Table of band gap and energy above the bulk across single layers

The following table gives calculated band gap and energy above the bulk for 13 single layers. The calculations used LDA and were carried out in VASP 6.6.1.

```
crystal	band gap (eV)	energy above the bulk (J/m²)
NbO2	0.000	0.12
TiBrN	0.460	0.15
NbSeO	0.000	0.16
BP	0.828	0.18
CdSiTe2Se	0.000	0.20
LiC12	0.000	0.21
ScCuAsCl	0.000	0.22
TiSnSe2S2	0.000	0.23
HfTe2	0.000	0.31
TaS2	0.000	0.31
TiSe2	0.000	0.32
VS2	0.000	0.35
PtSeS	1.496	0.39
```

Knowing the band gap of a crystal in this set does not tell you much about its energy above the bulk.